Below are the maximum atomic spin moments of 16 crystals of space group I4/mmm, as calculated using PBEsol in FLEUR. All structures were first relaxed at the PBE level. The mean atomic mass column comes from the formula alone and involves no calculation.

```
crystal,mean atomic mass (u),max. spin moment of an atom (μB)
PrAg2Si2,83,2.07
MnAu2,150,3.90
Fe5Cu3,59,2.58
CrN,33,2.15
ScMn5Sn2C2,58,2.84
Ni3Cu,60,0.58
Ni5Cu3,61,0.43
TmFe2Ge2,85,1.32
AlGaFe4Co6,56,2.83
Ni2Pt,104,0.73
SrCo2P2,53,0.39
CsMn2P2,61,1.81
FeCo2Pt2,113,2.75
Hf2CrN3,75,2.56
MnBe12,13,1.78
MnFe6Co,56,2.30
```

MnAu2 shows the largest maximum atomic spin moment in the table, at 3.90 μB, whilst SrCo2P2 shows the smallest, at 0.39 μB. No clear trend links maximum atomic spin moment with mean atomic mass across these crystals. The 3 crystals that contain nickel have a mean maximum atomic spin moment of 0.58 μB, against 2.25 μB for the remainder.